This section collects the ionisation energy, band gap and electron affinity of 6 films with (100) faces that contain antimony. Every value was obtained from HSE06@PBE calculations carried out in GPAW. All structures entering these calculations had previously been relaxed with PBE.

```
crystal            crystal structure                    film  ionisation energy (eV)  band gap (eV)  electron affinity (eV)
In6BiSb2AsP2(100)                  –  9 Å, Bi at the surface                    4.52            0.7                    3.81
KMgSb(100)                    P4/nmm                  19.4 Å                    3.99            1.6                    2.41
Li2AgSb(100)                    Cmcm                  12.1 Å                    3.64            0.7                    2.91
BaCdSbF(100)                  P4/nmm                   9.3 Å                    3.52            1.3                    2.21
Ga5SbP4(100)                    Imm2                   6.0 Å                    5.62            1.0                    4.63
ZnSb(100)                       Pbca                   9.4 Å                    5.09            1.3                    3.79
```

Of the crystals listed, Ga5SbP4(100) has the largest electron affinity (4.63 eV), while the smallest electron affinity belongs to BaCdSbF(100) (2.21 eV). On the whole, the ionisation energy follows the electron affinity, with crystals of larger electron affinity mostly showing a higher ionisation energy. The trend does not hold for every pair. For In6BiSb2AsP2(100) the electron affinity is 3.81 eV, larger than the 3.79 eV of ZnSb(100), but the ionisation energy of In6BiSb2AsP2(100) is 4.52 eV, which is lower than the 5.09 eV found for ZnSb(100).